### Point defects in crystals that contain indium: computed maximum atomic spin moment and maximum gap near the Fermi level

For 10 point defects in crystals that contain indium, the maximum atomic spin moment and maximum gap near the Fermi level given here come from PBEsol calculations run in Quantum ESPRESSO.

\begin{tabular}{lrrrr}
\hline
crystal & crystal structure & defect & max. spin moment of an atom (μB) & max. gap near the Fermi level (eV) \\
\hline
AlGaInN3 & Imm2 & Cd-doped, cell of 30 atoms & 0.153 & 1.017 \\
Sc3In2N5 & C2/m & N interstitial, cell of 31 atoms & 0.161 & 0.255 \\
Ga2InN3 & I-4m2 & N interstitial, +2\% biaxial strain in the (001) plane, cell of 31 atoms & 0.174 & 0.810 \\
Al2GaInO6 & Cm & P-doped, cell of 30 atoms & 0.259 & 1.167 \\
Sr2In2O5 & Ima2 & P-doped, cell of 36 atoms & 0.393 & 0.988 \\
ScInO3 & P6\_3/mmc & Sc vacancy, cell of 29 atoms & 0.442 & 1.899 \\
TiInF4 & P-43m & Hg-doped, cell of 24 atoms & 0.473 & 2.964 \\
Al2GaInN4 & Pm & Al vacancy (site 1 of 2), cell of 31 atoms & 0.474 & 1.447 \\
AlGaIn2O6 & Cm & In vacancy (6-fold site), cell of 29 atoms & 0.557 & 1.493 \\
Cs2LiInCl6 & Fm-3m & 16.7\% O & 0.658 & 2.900 \\
\hline
\end{tabular}

Hg-doped TiInF4 has the largest maximum gap near the Fermi level in the table (2.964 eV), and the N interstitial in Sc3In2N5 has the smallest maximum gap near the Fermi level (0.255 eV). As a rule, though not strictly, maximum atomic spin moments and maximum gaps near the Fermi level rise together in this table. Compare the N interstitial in Ga2InN3 with Cd-doped AlGaInN3: the maximum atomic spin moment is 0.174 μB against 0.153 μB, while the maximum gap near the Fermi level is 0.810 eV against 1.017 eV, so the maximum gap near the Fermi level of the N interstitial in Ga2InN3 is smaller despite its larger maximum atomic spin moment. Hg-doped TiInF4 and the Al vacancy in Al2GaInN4 nearly match in maximum atomic spin moment, at 0.473 μB and 0.474 μB, while their maximum gaps near the Fermi level of 2.964 eV and 1.447 eV are well apart. For the 4 crystals that contain nitrogen, the mean maximum gap near the Fermi level comes to 0.882 eV, while the other crystals give 1.902 eV.